**Computed volume per atom and formation energy for crystals of three elements**

For 10 crystals of three elements, the volume per atom and formation energy were calculated in SIESTA with PBE, and the table collects the results.

| crystal | volume per atom (Å³) | formation energy (eV/atom) |
|---|---|---|
| ZrTi3N4 (Cmmm) | 10.336 | -1.9195 |
| Sr2FeH6 (Fm-3m) | 11.485 | -0.5957 |
| Ni3RuSi8 (R-3m) | 13.942 | -0.3395 |
| IrRuGe2 (Pmc2_1) | 15.447 | -0.2126 |
| In3Ni4Ag3 (P2/m) | 17.457 | 0.1194 |
| HfWS4 (P-4m2) | 18.690 | -0.7441 |
| YTaW4 (F-43m) | 18.793 | 0.0998 |
| Hg4SeS3 (Pm) | 26.947 | -0.4223 |
| Sn2SeS (Pmm2) | 27.186 | -0.4762 |
| RbLaBi (I4/mmm) | 44.580 | -0.5852 |

The lowest formation energy in the table belonged to ZrTi3N4 (-1.9195 eV/atom), the highest to In3Ni4Ag3 (0.1194 eV/atom). No clear relation between volume per atom and formation energy showed up in this table. With almost equal volume per atom (18.690 Å³ for HfWS4, 18.793 Å³ for YTaW4), the two differed clearly in formation energy, at -0.7441 eV/atom and 0.0998 eV/atom.